### Calculated values of band gap and density across crystals that contain bromine

The data set covers 15 crystals that contain bromine. For each of them the band gap and density were calculated in VASP 6.6.1 with r2SCAN, and the results are listed in the table.

| crystal | band gap (eV) | density (g/cm³) |
|---|---|---|
| Tl2Br (cubic Laves) | 0.00 | 8.246 |
| TlBr2 (R-3m) | 0.00 | 6.121 |
| ZnTlBr3 (cubic perovskite) | 0.87 | 6.015 |
| GeBr (CsCl type) | 0.00 | 5.406 |
| Cs7Pb7BiBr24 (P1) | 2.86 | 4.598 |
| CsSnBr3 (cubic perovskite) | 0.69 | 4.090 |
| KBr3 (Cu3Au type) | 0.00 | 3.896 |
| NbBr3 (P4/mmm) | 0.00 | 3.875 |
| RbBr (NiAs type) | 4.84 | 3.313 |
| RbSrBr3 (cubic perovskite) | 4.60 | 3.261 |
| NaCaBr3 (cubic perovskite) | 3.80 | 2.801 |
| HBr (Cmc2_1) | 5.34 | 2.800 |
| KBr (rock salt) | 5.08 | 2.738 |
| KBr (NiAs type) | 5.00 | 2.730 |
| CsBr (zinc blende) | 4.55 | 2.579 |

Across the table, crystals with a higher density tend to have a smaller band gap, although the trend is not strict. An example that runs the other way is ZnTlBr3, whose density of 6.015 g/cm³ is higher than the 3.896 g/cm³ of KBr3, while its band gap, 0.87 eV, is larger than the 0.00 eV found for KBr3. Averaged over the 3 crystals that contain thallium, the density is 6.794 g/cm³. For the remaining crystals the mean is 3.507 g/cm³. Of all entries, Tl2Br has the highest density, at 8.246 g/cm³, while CsBr has the lowest density, at 2.579 g/cm³.